Here are 15 bismuth-doped crystals that contain tellurium. We calculated their distance to the site's neighbours and change in volume per atom with PBEsol, using the unnamed code.

```
crystal	crystal structure	defect	mean distance to neighbours (Å)	change in volume (%)
FeTe2	Pnnm	Bi-doped, cell of 24 atoms	2.60	0.490
HgTe	zinc blende	Bi-doped, cell of 32 atoms	2.80	0.150
MgCd2Hg2Te5	I-4m2	Bi-doped, cell of 30 atoms	2.81	0.411
GeSn4Te4Se	Cm	Bi-doped, cell of 30 atoms	3.16	0.079
Cd3Hg3Te5S	Cm	Bi-doped, cell of 36 atoms	2.96	1.613
Cu2HgSiTe4	I-42m	Bi-doped, cell of 32 atoms	2.68	0.449
Cd4Te3S	Pmm2	Bi-doped, cell of 32 atoms	2.81	0.297
Mg4CdTe4Se	R-3m	Bi-doped, cell of 30 atoms	3.03	0.535
AlCd2AgTe4	Pmm2	Bi-doped, cell of 32 atoms	2.76	0.033
ZnAg2GeTe4	I-4	Bi-doped, cell of 32 atoms	2.75	0.322
SnTe	rock salt	Bi-doped, cell of 32 atoms	3.11	-0.721
BeTe	wurtzite	Bi-doped, cell of 36 atoms	2.47	0.178
Mg2CdHgTe4	P3m1	Bi-doped, cell of 32 atoms	3.06	1.998
ZnCuAgSnTe4	I-4	Bi-doped, cell of 32 atoms	2.97	0.721
Mg4TeS3	Pm	Bi-doped, cell of 32 atoms	2.84	0.240
```

The distance to the site's neighbours runs from 2.47 Å for Bi-doped BeTe up to 3.16 Å for Bi-doped GeSn4Te4Se. Sort by the change in volume per atom and look at the distance to the site's neighbours. It jumps around. No clear relation.